Using SevenNet-0 in SevenNet 0.13.0, we calculated the defect formation energy and maximum shift of a host atom of 7 point defects in crystals that contain indium, and the results are listed below.

```
crystal    crystal structure                                                                 defect  defect formation energy (eV)  max. shift of a host atom (Å)
GaIn3As4                  Cm                      As-on-In antisite (site 1 of 3), cell of 32 atoms                          1.02                            0.1
GaInO3                   R3c                                           Ga vacancy, cell of 39 atoms                          8.20                            0.2
GaInCu2O4               C2/m                                           In vacancy, cell of 31 atoms                          4.21                            0.2
AlInO3                   R3c                                       F interstitial, cell of 41 atoms                          0.82                            0.3
ScNb2InO8                 P2                                       F interstitial, cell of 25 atoms                          0.38                            0.8
In2Se3                  P6_1                             Se vacancy (site 3 of 3), cell of 29 atoms                          0.43                            0.8
LiInO                   Cmmm  In vacancy, −0.8% biaxial strain in the (110) plane, cell of 23 atoms                          0.25                            0.9
```

On the whole, maximum shift of a host atom and defect formation energy pull in opposite directions here: where the maximum shift of a host atom is larger, the defect formation energy is usually lower. Exceptions exist. Take the Ga vacancy in GaInO3: its maximum shift of a host atom, 0.2 Å, is larger than that of the As-on-In antisite in GaIn3As4, 0.1 Å. Yet its defect formation energy, 8.20 eV, is higher than that of the As-on-In antisite in GaIn3As4, 1.02 eV. For defect formation energy, the extremes are the Ga vacancy in GaInO3 (8.20 eV), with the highest value, and the In vacancy in LiInO (0.25 eV), with the lowest value.

For the defects, charge is zero, and energies are for exchanging atoms with the pure elements.